**Computed band gap, shear modulus and volume per atom for crystals that contain lanthanum**

Take 10 crystals that contain lanthanum. Their band gap, shear modulus and volume per atom, as listed below, were obtained from r2SCAN+rVV10 calculations in the unnamed plane-wave code. The mean atomic mass is given by the composition. The calculations do not produce it.

| crystal | structure | band gap (eV) | shear modulus (GPa) | mean atomic mass (u) | volume per atom (Å³) |
|---|---|---|---|---|---|
| LaLuZr2O7 | Imma | 3.56 | 93.4 | 55.3 | 13.474 |
| LaYI2O2 | Imma | 4.02 | 23.4 | 85.6 | 25.072 |
| LaBiI2O2 | P4mm | 1.92 | 18.7 | 105.6 | 25.387 |
| LaPd5 | P6/mmm | 0.00 | 49.2 | 111.8 | 18.168 |
| La2GeI2 | C2/m | 0.59 | 14.2 | 120.8 | 37.504 |
| LaBiTe2O | P4/nmm | 0.68 | 19.0 | 123.8 | 29.035 |
| LaYGeI2 | P2/m | 0.41 | 15.5 | 110.8 | 34.969 |
| La2MnCdO6 | R-3 | 2.59 | 43.1 | 54.1 | 12.759 |
| La2Zr2O7 | Fd-3m | 4.51 | 90.4 | 52.0 | 14.257 |
| Ba2LaNbO6 | C2/m | 3.62 | 42.7 | 60.2 | 16.022 |

- In the table, LaLuZr2O7 has the highest shear modulus. That value is 93.4 GPa. At the other end sits La2GeI2, with 14.2 GPa.
- Put the shear modulus next to the volume per atom. Where the shear modulus is higher, the volume per atom is mostly smaller.
- Compare La2Zr2O7 with La2MnCdO6. The shear modulus is 90.4 GPa for La2Zr2O7 and 43.1 GPa for La2MnCdO6. The volume per atom is 14.257 Å³ for La2Zr2O7 and 12.759 Å³ for La2MnCdO6. So here the trend breaks, since the volume per atom of La2Zr2O7 is larger.
- Look at the 4 crystals that contain iodine. On average their shear modulus is 17.9 GPa. For the rest it is 56.3 GPa.